The table we put together listed the elastic constant C11 and density of 20 crystals that contain lithium, all calculated with PBEsol in VASP.

```
crystal	C11 (GPa)	density (g/cm³)
Li2Pt (P6_3/mmc)	118	8.8
BaLiSb (P-6m2)	69	4.8
Li3Ga (Fm-3m)	38	2.4
LiIn3As2Se2 (P-4m2)	83	5.1
LiCl (wurtzite)	37	1.7
LiVO2 (P4/mmm)	229	4.6
Li2AgGe (Heusler)	57	5.6
Li2PtH4 (I4/mmm)	94	5.5
Li2CuI3 (P-3m1)	50	5.2
Li3CrS4 (P-43m)	31	1.7
LiGaF4 (P-43m)	50	3.4
LiBr (zinc blende)	25	2.9
Li3Cu (Cu3Au type)	35	2.4
CsLiNb2O6 (P4/mmm)	333	5.4
LiPt5 (P6/mmm)	261	15.8
LiZr (CsCl type)	71	4.4
LiGd (CsCl type)	38	5.4
LiZnAs (half-Heusler)	110	4.8
KLiO (I4/mmm)	44	1.8
LiFe3 (Cu3Au type)	170	6.8
```

We saw elastic constant C11 follow density in the main, so that a higher density usually went with a higher elastic constant C11. An exception we marked was Li2AgGe. Its density of 5.6 g/cm³ was higher than the 4.6 g/cm³ of LiVO2, but its elastic constant C11 of 57 GPa came out lower than the 229 GPa of LiVO2.

Li2PtH4 and CsLiNb2O6 had nearly the same density, 5.5 g/cm³ and 5.4 g/cm³, but clearly different elastic constants C11, 94 GPa and 333 GPa. We grouped together the 3 crystals that contain oxygen. Their elastic constant C11 averaged 202 GPa, while the other crystals averaged 79 GPa.